The following table summarises degree of spin polarisation near the Fermi level and lattice parameter b for 6 crystals of space group Immm that contain nitrogen. The values were computed in VASP at the PBEsol level.

```
crystal  degree of spin polarisation (%)  b (Å)
NbCr4N5                               46   4.16
Zr3V2N5                               32   4.42
Hf3V2N5                               31   4.37
Gd2TiN3                               29   4.72
NbCr2N3                               16   4.19
Ti4CrN5                                2   4.19
```

- The lattice parameter b is largest for Gd2TiN3, with 4.72 Å, and smallest for NbCr4N5, with 4.16 Å.
- A clear connection between the lattice parameter b and the degree of spin polarisation near the Fermi level is not apparent in these data.
- The 3 crystals that contain chromium have a mean lattice parameter b of 4.18 Å, the others one of 4.50 Å.